Overview of the calculated minimum direct gaps of crystals that contain selenium

For 12 crystals that contain selenium, the minimum direct gaps were calculated with HSE06@PBE using GPAW 26.7.0, and the results are given in the table. Prior to these calculations, the structures were relaxed with PBE. It should be kept in mind that the mean atomic mass follows from the formula and is not a calculated result. Calculations of this kind do not show whether all of these crystals can be made, and some of them exist only on paper.

| crystal | structure | mean atomic mass (u) | minimum direct gap (eV) |
|---|---|---|---|
| MgZn5Se3S3 | P3m1 | 57 | 2.441 |
| Li8SeS3 | Pm-3m | 19 | 3.993 |
| SnPb2SeS2 | Cm | 113 | 0.620 |
| Cd8Te6SeS | Pmm2 | 111 | 1.143 |
| Zn3Be3Se2S4 | Cm | 42 | 3.955 |
| GaInTl2Se4 | I-42m | 114 | 1.157 |
| K2SeBr6 | Fm-3m | 71 | 2.799 |
| TaNbSe5 | Cm | 96 | 1.321 |
| CdSe | wurtzite | 96 | 1.304 |
| NaBiP2Se6 | P2_1 | 77 | 2.594 |
| Cd2SeSO8 | Amm2 | 39 | 4.114 |
| Cd4SeS3 | P-43m | 78 | 1.689 |

- The largest minimum direct gap in the table is found for Cd2SeSO8 (4.114 eV), and the smallest minimum direct gap for SnPb2SeS2 (0.620 eV).
- Across the table, a larger minimum direct gap mostly coincides with a lower mean atomic mass.
- Counter to the trend, GaInTl2Se4 shows a mean atomic mass of 114 u, which is higher than the 113 u found for SnPb2SeS2, even though GaInTl2Se4 has the larger minimum direct gap (1.157 eV against 0.620 eV).